## Computed density of states near the Fermi level and defect formation energy for a set of point defects in crystals that contain phosphorus

I calculated the density of states near the Fermi level and defect formation energy of 16 point defects in crystals that contain phosphorus with PBEsol, using Quantum ESPRESSO, and the values are collected below.

| crystal | crystal structure | defect | DOS within 0.4 eV of the Fermi level (states/eV per atom) | defect formation energy (eV) |
|---|---|---|---|---|
| In2SbP | P3m1 | P-on-Sb antisite, cell of 36 atoms | 0.06 | -0.380 |
| Al2Ga2PN3 | P3m1 | P-on-N antisite (site 2 of 3), cell of 32 atoms | 0.06 | 2.477 |
| Al3Ga3PN5 | P3m1 | N interstitial, cell of 37 atoms | 0.08 | -0.777 |
| Al4Ga2PN5 | P3m1 | N interstitial, cell of 37 atoms | 0.08 | -0.739 |
| Ga3Sb2P | P3m1 | Ga interstitial, cell of 25 atoms | 0.14 | 1.589 |
| GaBAsP | P3m1 | As-on-B antisite, cell of 36 atoms | 0.14 | 0.689 |
| AlGaPN | Pmm2 | Ga-on-P antisite, cell of 32 atoms | 0.15 | 2.306 |
| AlGa4PN4 | R3m | N vacancy (site 2 of 4), cell of 29 atoms | 0.16 | 3.502 |
| ZrCuSiP | P4/nmm | H interstitial, cell of 33 atoms | 0.20 | 0.741 |
| CoP3 | Im-3 | Co vacancy, cell of 31 atoms | 0.21 | 5.115 |
| Ga2InSbP2 | P3m1 | Sb vacancy, cell of 23 atoms | 0.23 | 0.271 |
| Nb2PC | P6_3/mmc | P vacancy, cell of 31 atoms | 0.37 | 2.647 |
| TaWMoP3 | Amm2 | P vacancy (next to 2 Mo and 4 Ta), cell of 29 atoms | 0.45 | 3.607 |
| ZrRuP | P-62m | P vacancy (next to 6 Ru and 3 Zr), cell of 26 atoms | 0.48 | 2.708 |
| CaCo2P2 | I4/mmm | P-on-Co antisite, cell of 25 atoms | 0.59 | 2.796 |
| LaCo2P2 | I4/mmm | P vacancy, cell of 24 atoms | 0.78 | 3.288 |

Crystals with a higher density of states near the Fermi level mostly have a higher defect formation energy as well. An exception to this tendency: the Sb vacancy in Ga2InSbP2 has a density of states near the Fermi level of 0.23 states/eV per atom, above the 0.06 states/eV per atom of the P-on-N antisite in Al2Ga2PN3, but its defect formation energy (0.271 eV) is lower than that of the P-on-N antisite in Al2Ga2PN3 (2.477 eV). At the top of the range in defect formation energy is the Co vacancy in CoP3 with 5.115 eV, at the bottom the N interstitial in Al3Ga3PN5 with -0.777 eV. I treat the defects as neutral and give their energies for exchange of atoms with the pure elements.